The table below holds the band gaps of 12 crystals that contain lithium, obtained from HSE06 calculations performed in VASP 6.6.1. The structures used here were obtained from an earlier relaxation with PBEsol. The mean atomic mass is not a calculated result but follows from the chemical formula.

<table>
<tr><th>crystal</th><th>structure</th><th>band gap (eV)</th><th>mean atomic mass (u)</th></tr>
<tr><td>Li2S</td><td>antifluorite</td><td>4.354</td><td>15.31</td></tr>
<tr><td>Li4ZrO4</td><td>Cmcm</td><td>6.111</td><td>20.33</td></tr>
<tr><td>Li8PbO6</td><td>R-3</td><td>3.999</td><td>23.91</td></tr>
<tr><td>LiCuO</td><td>Cmcm</td><td>2.155</td><td>28.83</td></tr>
<tr><td>Li2ZrMoO6</td><td>R3</td><td>4.551</td><td>29.70</td></tr>
<tr><td>Li2MoSnO6</td><td>R3</td><td>3.543</td><td>32.45</td></tr>
<tr><td>CaLi4Ta4PbO14</td><td>Cmmm</td><td>3.447</td><td>50.95</td></tr>
<tr><td>NaLiCu2Se2</td><td>P4mm</td><td>1.530</td><td>52.49</td></tr>
<tr><td>LiY3Se2S3</td><td>P-62m</td><td>3.142</td><td>58.64</td></tr>
<tr><td>LiGaSe2</td><td>P-3m1</td><td>1.442</td><td>58.65</td></tr>
<tr><td>Li3BiSe4</td><td>Cmmm</td><td>0.000</td><td>68.21</td></tr>
<tr><td>SrLi3GaTe4</td><td>P-43m</td><td>1.681</td><td>76.51</td></tr>
</table>

With 6.111 eV, Li4ZrO4 shows the largest band gap. Li3BiSe4 shows the smallest, with 0.000 eV. A higher mean atomic mass mostly goes with a smaller band gap. The trend does not hold for Li2ZrMoO6 and Li8PbO6. Although the mean atomic mass of Li2ZrMoO6 is higher (29.70 u versus 23.91 u), its band gap, 4.551 eV, is larger than that of Li8PbO6, 3.999 eV. A mean band gap of 1.528 eV is found for the 4 crystals that contain selenium, against 3.730 eV for all others.